**Calculated surface energy and density of states near the Fermi level of films that contain platinum**

The table below collects the surface energy and density of states near the Fermi level of 18 films that contain platinum, all of which were calculated with PBEsol in the unnamed plane-wave code.

| crystal | crystal structure | film | surface energy (J/m²) | DOS within 0.2 eV of the Fermi level (states/eV per atom) |
|---|---|---|---|---|
| Ni2Pt(001) | Immm | 3.9 Å | 2.357 | 1.873 |
| NiPt3(001) | C2/c | 8.9 Å | 1.869 | 1.668 |
| CoPt3(111) | Cu3Au type | 4.4 Å | 1.947 | 1.427 |
| Fe3Pt(111) | Cu3Au type | 4.2 Å | 2.267 | 1.258 |
| AuPt(11-20) | WC type | 4.2 Å | 1.810 | 1.225 |
| MgPd2Pt5(100) | I4/mmm | 7.8 Å | 2.127 | 1.181 |
| FeCo2Pt(110) | Pmmm | 4.2 Å | 2.129 | 0.987 |
| MgNbPt2(110) | P4/mmm | 4.0 Å | 2.103 | 0.794 |
| NiPtGe(100) | Pmmn | 9.8 Å | 1.373 | 0.551 |
| Al2Pt(311) | antifluorite | 7.1 Å | 1.877 | 0.535 |
| PdPt2Sn6(10-10) | P-3m1 | 3.9 Å | 0.926 | 0.477 |
| ZrPtSi2(010) | Pmn2_1 | 11.5 Å | 2.047 | 0.468 |
| Ba2SrPt3Sb3(10-10) | R32 | 6.8 Å | 0.768 | 0.423 |
| Zn2NiPt(110) | Pmmm | 10.7 Å | 1.617 | 0.386 |
| PtSi(001) | Pnma | 14.8 Å | 1.718 | 0.345 |
| Cu4Ag3Pt(11-20) | R3m | 6.8 Å | 1.476 | 0.331 |
| NiPtSi(100) | I-4m2 | 5.8 Å | 1.704 | 0.298 |
| Pt2Si3(0001) | P6_3/mmc | 12.1 Å | 1.326 | 0.296 |

Looking across the table, the density of states near the Fermi level is mostly higher where the surface energy is higher, even if this does not hold for every pair of crystals. An exception can be seen in FeCo2Pt(110) compared with NiPt3(001), since FeCo2Pt(110) has a higher surface energy (2.129 J/m² as opposed to 1.869 J/m²) but a lower density of states near the Fermi level (0.987 states/eV per atom as opposed to 1.668 states/eV per atom).